Degree of spin polarisation near the Fermi level, net spin moment per atom and density of states near the Fermi level were calculated for 19 crystals of two elements with LAK in VASP 6.6.1 and are collected below. Crystal structures were relaxed with PBE before these calculations.

| crystal | structure | degree of spin polarisation (%) | net moment per atom (μB) | DOS within 0.2 eV of the Fermi level (states/eV per atom) |
|---|---|---|---|---|
| FeNi2 | cubic Laves | 65.47 | 1.445 | 0.703 |
| MnPd3 | I4/mmm | 52.54 | 1.261 | 0.602 |
| Co3Ir | Pmm2 | 51.36 | 1.626 | 0.670 |
| FeCo7 | Cmm2 | 71.63 | 1.905 | 0.766 |
| MnNi4 | I4/mmm | 63.57 | 1.337 | 0.752 |
| TbTe | WC type | 83.29 | 3.343 | 2.930 |
| Co7Ru | Cmm2 | 64.20 | 1.738 | 0.685 |
| Fe3Pt | Cu3Au type | 76.81 | 2.350 | 0.884 |
| Fe5Co3 | Cmmm | 38.98 | 2.423 | 0.368 |
| Mn2As | P-62m | 17.86 | 2.154 | 0.416 |
| Fe3Co | Cu3Au type | 69.02 | 2.562 | 0.857 |
| Ni7Pd | Fm-3m | 72.89 | 0.759 | 0.919 |
| CoRu2 | CdI2 type | 10.51 | 1.061 | 0.930 |
| NiCu | P3m1 | 46.89 | 0.341 | 0.542 |
| NiPt | P2 | 31.53 | 0.636 | 0.567 |
| CaNi5 | P6/mmm | 72.03 | 0.445 | 0.890 |
| FeCl2 | rutile | 100.00 | 1.333 | 1.192 |
| NiPd | R-3m | 30.28 | 0.585 | 0.364 |
| FeNi | R-3m | 72.71 | 1.801 | 0.904 |

Range of density of states near the Fermi level: from 0.364 states/eV per atom for NiPd to 2.930 states/eV per atom for TbTe. In most rows a higher degree of spin polarisation near the Fermi level goes with a higher density of states near the Fermi level. Co7Ru vs CoRu2: the degree of spin polarisation near the Fermi level of Co7Ru is higher (64.20 % vs 10.51 %), its density of states near the Fermi level lower (0.685 states/eV per atom vs 0.930 states/eV per atom). Contrary to the trend.